**Table of formation energy and density of states near the Fermi level for crystals of space group P3m1 that contain nitrogen**

This table collects calculated formation energy and density of states near the Fermi level for 11 crystals of space group P3m1 that contain nitrogen, obtained with r2SCAN in the unnamed plane-wave code. The mean atomic mass is not a result of the calculations but follows from the formula.

```
crystal,formation energy (eV/atom),DOS within 0.2 eV of the Fermi level (states/eV per atom),mean atomic mass (u)
Ti3AlN4,-1.493,0.57,28
Ti2NbCN2,-1.470,0.37,38
Ti3TaAl2N2,-1.174,0.42,51
Zr2NbCN2,-1.485,0.30,53
Nb2Mo2CN3,-0.728,0.26,54
AlSb3PN3,0.172,0.13,58
AlGa3As3N,-0.279,0.06,59
In2AsN,0.014,0.15,80
TiTaN,-1.266,0.26,81
Hf2NbCN2,-1.486,0.28,82
VW3CN3,-0.435,0.42,82
```

Ti3AlN4 has the highest density of states near the Fermi level in the set, 0.57 states/eV per atom, while AlGa3As3N has the lowest density of states near the Fermi level, 0.06 states/eV per atom. Most crystals with a higher formation energy show a lower density of states near the Fermi level.

Ti3TaAl2N2 has a higher formation energy than Hf2NbCN2, -1.174 eV/atom against -1.486 eV/atom. Its density of states near the Fermi level is nevertheless higher, 0.42 states/eV per atom against 0.28 states/eV per atom. VW3CN3 and TiTaN also depart from the tendency. Although VW3CN3 has the higher formation energy of the two (-0.435 eV/atom against -1.266 eV/atom), its density of states near the Fermi level of 0.42 states/eV per atom is higher than the 0.26 states/eV per atom found for TiTaN. Down the group, Ti2NbCN2 0.37 states/eV per atom, Zr2NbCN2 0.30 states/eV per atom, Hf2NbCN2 0.28 states/eV per atom, the density of states near the Fermi level decreases at every step.